# Point defects in crystals that contain copper: change in volume per atom and maximum atomic spin moment

PBEsol calculations in the unnamed plane-wave code gave the change in volume per atom and maximum atomic spin moment listed here for 14 point defects in crystals that contain copper.

```
crystal	crystal structure	defect	change in volume (%)	max. spin moment of an atom (μB)
SmCu4Ag	F-43m	Au-doped, cell of 24 atoms	-0.174	5.455
CoCuAg	P3m1	11.1% Mn	1.022	3.480
Cu3Sn	P6_3/mmc	16.7% Mn	1.831	3.351
Cr4InCuSe8	F-43m	Cl-doped, cell of 28 atoms	0.773	2.979
Cu3Pt	Cu3Au type	11.1% Fe	-0.593	2.952
Fe2Co3Cu3	P4mm	16.7% Zn	0.794	2.598
Co2Cu	P2/m	12.5% Pd	1.540	1.696
Co4Cu3	P3m1	4.17% Ni	0.072	1.632
CoCu4	C2/m	8.33% Ni	-0.606	1.457
CuInS2	I-42d	Ru-doped, cell of 40 atoms	0.672	1.442
Cu2SiS3	Cc	12.5% V	0.326	0.957
Cu2ZnSnS4	I-42m	W-doped, cell of 40 atoms	-1.073	0.934
Cu3PSe4	I-42m	Mo-doped, cell of 40 atoms	0.703	0.539
CuPN2	I-42d	Pt-doped, cell of 32 atoms	1.777	0.425
```

The change in volume per atom ranges from -1.073 % for W-doped Cu2ZnSnS4 to 1.831 % for Cu3Sn with 16.7% Mn. In this table, change in volume per atom and maximum atomic spin moment show no clear relation.